### Point defects in crystals that contain molybdenum: distance to the site's neighbours and maximum atomic spin moment

The table lists the distance to the site's neighbours and maximum atomic spin moment of 10 point defects in crystals that contain molybdenum. All values were calculated with PBE in the unnamed plane-wave code.

\begin{tabular}{lrrrr}
\hline
crystal & crystal structure & defect & mean distance to neighbours (Å) & max. spin moment of an atom (μB) \\
\hline
WMoSe2S2 & – & Bi-doped, sheet, cell of 36 atoms & 2.91 & 0.1 \\
FeMoSbP & Pm & 12.5\% W & 2.70 & 1.1 \\
TaCrMoC3 & P3m1 & 11.1\% V, +1\% biaxial strain in the (0001) plane & 2.16 & 1.6 \\
Co3Mo & P6\_3/mmc & Fe-doped, cell of 24 atoms & 2.53 & 0.5 \\
GaMo4S8 & F-43m & Mn-doped, cell of 26 atoms & 2.52 & 0.2 \\
FeMoAs2 & Pmn2\_1 & 25\% W & 2.56 & 2.0 \\
W3MoO12 & P4 & 4.17\% N & 1.79 & 0.4 \\
CrMo3N4 & P-6m2 & Mn-doped, cell of 32 atoms & 2.19 & 2.3 \\
Mo3Se2S4 & – & Cl-doped, sheet, cell of 27 atoms & 2.59 & 0.5 \\
V2MoO8 & – & Ti-doped, sheet, cell of 33 atoms & 1.93 & 0.3 \\
\hline
\end{tabular}

The distance to the site's neighbours ranges from 1.79 Å for W3MoO12 with 4.17% N to 2.91 Å for Bi-doped WMoSe2S2. There is no clear link between the maximum atomic spin moment and the distance to the site's neighbours in these data. Split the table. The 3 crystals that contain sulfur average 2.67 Å in distance to the site's neighbours. The others average 2.27 Å.